## Ionisation energy, electron affinity and band gap of films that contain nitrogen

This table gives 8 films that contain nitrogen and their ionisation energy, electron affinity and band gap. All values come from PBE0@PBE calculations run in GPAW. Structure relaxation was done earlier, with r2SCAN.

\begin{tabular}{lrrrrr}
\hline
crystal & crystal structure & film & ionisation energy (eV) & electron affinity (eV) & band gap (eV) \\
\hline
AlN(110) & zinc blende & 12.4 Å & 6.970 & 2.225 & 4.7 \\
H4BrN(110) & P-43m & 8.4 Å & 6.780 & 1.176 & 5.6 \\
TaNO(001) & P2\_1/c & 10.3 Å & 8.030 & 4.181 & 3.8 \\
Ge2N2O(110) & Cmc2\_1 & 9.8 Å & 7.858 & 3.632 & 4.2 \\
Ga3AlN4(010) & Cm & 4.7 Å & 6.716 & 3.327 & 3.4 \\
KNO3(11-20) & R3m & 8.3 Å & 7.946 & 1.875 & 6.1 \\
NaNO2(010) & Imm2 & 10.8 Å & 7.955 & 3.239 & 4.7 \\
CaCN2(11-20) & R-3m & 7.4 Å & 5.734 & 1.009 & 4.7 \\
\hline
\end{tabular}

Most crystals with a larger band gap show a smaller electron affinity. Compare KNO3(11-20) and CaCN2(11-20). The band gap is 6.1 eV for KNO3(11-20) and 4.7 eV for CaCN2(11-20). The electron affinity is 1.875 eV for KNO3(11-20) and 1.009 eV for CaCN2(11-20). So KNO3(11-20) has the larger band gap but the larger electron affinity. The band gap of KNO3(11-20) is 6.1 eV. This is the largest value in the table. The band gap of Ga3AlN4(010) is the smallest, at 3.4 eV.